Here are Poisson's ratio and maximum zone-centre phonon frequency without LO shift for 10 crystals that contain carbon. The calculations used MACE-MPA-0 and were carried out in MACE 0.3.16.

```
crystal     structure  Poisson's ratio  max. phonon at Γ, no LO shift (cm⁻¹)
CuSeCN            R3m             0.40                                  2205
Si6GePb2C7       P3m1             0.39                                   836
V3CN2            Amm2             0.36                                   626
Nb2VCN2        I4/mmm             0.35                                   751
GePb2C           P3m1             0.34                                   443
Ta2NbC3        I4/mmm             0.27                                   608
Zr2Hf3CN4        Immm             0.26                                   544
Hf2BC            R-3m             0.25                                   539
HfTa2V2C5        Imm2             0.24                                   688
HfC         rock salt             0.21                                   387
```

The Poisson's ratio ranges from 0.21 for HfC to 0.40 for CuSeCN. The maximum zone-centre phonon frequencies without LO shift mostly follow the Poisson's ratios. A crystal with a higher Poisson's ratio usually has a higher maximum zone-centre phonon frequency without LO shift.

GePb2C and HfTa2V2C5 are one exception to this. The Poisson's ratio of GePb2C is higher (0.34 against 0.24). Its maximum zone-centre phonon frequency without LO shift is lower (443 cm⁻¹ against 688 cm⁻¹). The 4 crystals that contain hafnium have a mean Poisson's ratio of 0.24. The others have a mean of 0.35.